Computed work function and surface energy for films with (110) faces

Here we look at 10 films with (110) faces. For each one, the work function and surface energy were computed with PBEsol, using Quantum ESPRESSO, and the results are collected in the table.

```
crystal,crystal structure,film,work function (eV),surface energy (J/m²)
PtRu2(110),C2/m,5.2 Å,4.753,3.05
Al2Pt(110),antifluorite,6.3 Å,4.608,1.55
NbCoPb(110),half-Heusler,6.3 Å,4.344,2.06
LiInSn(110),half-Heusler,9.4 Å,3.738,0.54
TiTaRu2(110),Heusler,4.4 Å,4.440,2.44
W(110),bcc,11.2 Å,4.864,3.62
ZrTiN2(110),P4/mmm,11.0 Å,2.501,1.47
CaCd(110),CsCl type,16.0 Å,3.240,0.71
Ta2V(110),I4/mmm,9.0 Å,4.818,2.58
Co(110),fcc,7.3 Å,4.470,2.90
```

For work function, the table runs from 2.501 eV for ZrTiN2(110) up to 4.864 eV for W(110). A crystal with a higher surface energy will, more often than not, also have a larger work function. The trend breaks for TiTaRu2(110) and Al2Pt(110): TiTaRu2(110) has a higher surface energy (2.44 J/m², against 1.55 J/m² for Al2Pt(110)), but the work function of TiTaRu2(110) is smaller, at 4.440 eV against 4.608 eV.